Calculated minimum direct gap, elastic constant C11 and shear modulus of crystals that contain phosphorus

Here we look at 10 crystals that contain phosphorus. Their minimum direct gap, elastic constant C11 and shear modulus, as listed below, are results of calculations with PBEsol, performed in VASP 6.6.1.

```
crystal	structure	minimum direct gap (eV)	C11 (GPa)	shear modulus (GPa)
Al4SbAsP2	P-42m	0.5	108.35	39
B4Sb2AsP	P3m1	0.6	276.02	105
NaZnP	half-Heusler	0.6	111.35	20
KMg4As2P	P4/mmm	1.2	86.76	12
Al4GaInP6	P3m1	1.4	149.24	44
SrCa2P2	P-3m1	1.8	79.72	24
Al2AsP	R3m	2.1	144.21	42
AlP	wurtzite	2.3	152.15	44
B5As2P3	R3m	2.6	366.84	147
YPO4	I4_1/amd	6.0	271.39	64
```

Among these crystals, the shear modulus is highest for B5As2P3 and lowest for KMg4As2P, with values of 147 GPa and 12 GPa respectively. When we compare elastic constant C11 and shear modulus, we find that the two tend to rise together: a higher elastic constant C11 mostly goes with a higher shear modulus. The tendency does not hold for every pair. Compare NaZnP and Al4SbAsP2: NaZnP has the higher elastic constant C11 (111.35 GPa against 108.35 GPa), while its shear modulus is lower (20 GPa against 39 GPa).